### Results for films with (010) faces that contain carbon: surface energy, work function and mean nearest-neighbour distance

For 9 films with (010) faces that contain carbon, the table gives the surface energy, work function and mean nearest-neighbour distance as calculated with PBE in Quantum ESPRESSO.

```
crystal         crystal structure    film  surface energy (J/m²)  work function (eV)  mean nearest-neighbour distance (Å)
Zr2HfCN2(010)                Imm2   4.6 Å                    1.6                2.48                                 2.22
ZrTa2C3(010)                 Immm   6.8 Å                    1.5                3.34                                 2.20
TaNb2C3(010)                 Immm   6.7 Å                    1.5                3.53                                 2.17
Ta2NbC3(010)                 Immm   9.0 Å                    1.5                3.51                                 2.14
Ta2NbV2C5(010)               Immm   8.8 Å                    1.3                3.81                                 2.08
Ta2NbCN2(010)                Amm2   4.6 Å                    3.2                4.38                                 2.01
V2C(010)                     Pbcn   5.7 Å                    3.3                3.52                                 1.96
YCoC2(010)                   Amm2  11.3 Å                    2.3                4.15                                 1.81
LiBC5(010)                   Amm2   3.8 Å                    3.5                5.68                                 1.46
```

The mean nearest-neighbour distance and the surface energy tend to move in opposite directions across the table. An exception is Zr2HfCN2(010): its mean nearest-neighbour distance is larger than that of Ta2NbV2C5(010) (2.22 Å against 2.08 Å), yet its surface energy is higher (1.6 J/m² against 1.3 J/m²).